### Calculated electron affinity and band gap of films that contain lithium

Calculations with PBEsol in the unnamed code give the electron affinity and band gap for the 20 films that contain lithium in the table below.

```
crystal            crystal structure                     film  electron affinity (eV)  band gap (eV)
Li9Bi2Sb(001)                   Immm                    7.0 Å                   3.625          0.483
LiF(110)                   rock salt                    9.9 Å                   0.957          6.219
Na5LiC6(010)                    Imm2                    6.1 Å                   1.217          3.430
Li3Al2GaO6(010)                 C2/m                    8.5 Å                   2.648          3.425
Li2SnN2(11-20)                 P-3m1                    8.1 Å                   3.673          0.652
Li4CuAuSb2(11-20)                R3m                   11.3 Å                   3.429          0.218
LiAgF4(001)                   P2_1/c                   12.1 Å                   7.783          0.614
LiCuBrCl(11-20)                 P3m1                   11.6 Å                   3.128          2.285
CaLi2SiO4(100)                 I-42m                    5.0 Å                   3.057          3.567
Li9AgO5(311)                       –  14 Å, Ag at the surface                   3.681          1.107
Li2HIO(001)                     Pnma                    9.7 Å                   1.956          3.837
Li2HCl(10-10)                   R-3m                    4.8 Å                   2.142          3.462
Li2MgZrO4(100)                 I-4m2                    4.2 Å                   1.486          3.892
LiInO2(100)                 I4_1/amd                    6.5 Å                   3.636          1.867
LiNbO3(001)                     C2/c                    9.8 Å                   3.473          2.795
Li3Ag2Br5(001)                     –  14 Å, Ag at the surface                   3.917          1.003
Na2Li3Br5(001)                     –  14 Å, Na at the surface                   1.432          4.671
Li2O(311)               antifluorite                   13.8 Å                   1.447          2.769
Li2ScInO4(100)                 I-4m2                    8.5 Å                   2.724          2.619
NaLiAl2Se4(100)               C222_1                    9.1 Å                   3.685          1.166
```

If we compare two crystals, the one with the larger electron affinity will in most cases have the smaller band gap. One exception: NaLiAl2Se4(100) has a larger electron affinity than Li4CuAuSb2(11-20) (3.685 eV against 3.429 eV), while its band gap is larger (1.166 eV against 0.218 eV).